Data set on point defects in crystals that contain silicon, with maximum atomic spin moment, distance to the site's neighbours and maximum gap near the Fermi level

This entry records maximum atomic spin moment, distance to the site's neighbours and maximum gap near the Fermi level of 9 point defects in crystals that contain silicon. The values were calculated with r2SCAN, using the unnamed code.

<table>
<tr><th>crystal</th><th>crystal structure</th><th>defect</th><th>max. spin moment of an atom (μB)</th><th>mean distance to neighbours (Å)</th><th>max. gap near the Fermi level (eV)</th></tr>
<tr><td>SiO2</td><td>P4_12_12</td><td>6.25% C</td><td>1.048</td><td>1.8123</td><td>3.094</td></tr>
<tr><td>ZrHfSi2O8</td><td>Cm</td><td>12.5% V</td><td>0.706</td><td>1.9434</td><td>1.482</td></tr>
<tr><td>ZnCdSi2P4</td><td>I-4</td><td>Au-doped, cell of 40 atoms</td><td>0.146</td><td>2.4266</td><td>1.222</td></tr>
<tr><td>MgZnSi2O6</td><td>R3</td><td>V-doped, cell of 40 atoms</td><td>0.798</td><td>1.9129</td><td>1.818</td></tr>
<tr><td>MgSiN2</td><td>Pna2_1</td><td>Mn-doped, cell of 32 atoms</td><td>4.137</td><td>2.1149</td><td>3.194</td></tr>
<tr><td>Al2SiGeO7</td><td>Cm</td><td>Fe-doped, cell of 44 atoms</td><td>2.834</td><td>1.7537</td><td>0.931</td></tr>
<tr><td>Mg2SiO4</td><td>Cmc2_1</td><td>Sb-doped, cell of 42 atoms</td><td>0.153</td><td>2.0890</td><td>2.389</td></tr>
<tr><td>TiSiC2</td><td>Cm</td><td>10% Sb</td><td>0.128</td><td>2.1053</td><td>0.921</td></tr>
<tr><td>SiSn6O8</td><td>F-43m</td><td>Bi-doped, cell of 30 atoms</td><td>0.127</td><td>2.1692</td><td>0.414</td></tr>
</table>

A tendency showed between maximum gap near the Fermi level and maximum atomic spin moment: the two mostly rose together. The comparison of Sb-doped Mg2SiO4 with Fe-doped Al2SiGeO7 ran the other way. With 2.389 eV against 0.931 eV, Sb-doped Mg2SiO4 had the larger maximum gap near the Fermi level, yet its maximum atomic spin moment of 0.153 μB was smaller than the 2.834 μB of Fe-doped Al2SiGeO7. At the top of the range in maximum gap near the Fermi level stood Mn-doped MgSiN2 with 3.194 eV, and at the bottom Bi-doped SiSn6O8 with 0.414 eV.